Table of volume per atom and density for crystals of two elements

Below are the volume per atom and density of 10 crystals of two elements. The values come from CHGNet 0.3.0 calculations done in the chgnet package, not from measurement.

```
crystal   structure  volume per atom (Å³)  density (g/cm³)
GdIn3    Cu3Au type                25.530              8.2
GdZn      CsCl type                23.672              7.8
AgCl      rock salt                22.069              5.4
SiGe           R-3m                21.968              3.8
GeO2          P2_13                16.460              3.5
Al5W         P6_322                15.602              5.7
PtIr          P-6m2                15.137             21.2
In2O3          Ia-3                13.627              6.8
Mn3O4         F-43m                11.789              4.6
TiCo3    Cu3Au type                11.620              8.0
```

We see no clear connection between the volume per atom and the density among these crystals. A density in g/cm³ is 1.6605 times the mean atomic mass in u divided by the volume per atom in Å³. GdIn3 has the largest volume per atom in the table, 25.530 Å³, and TiCo3 the smallest, 11.620 Å³.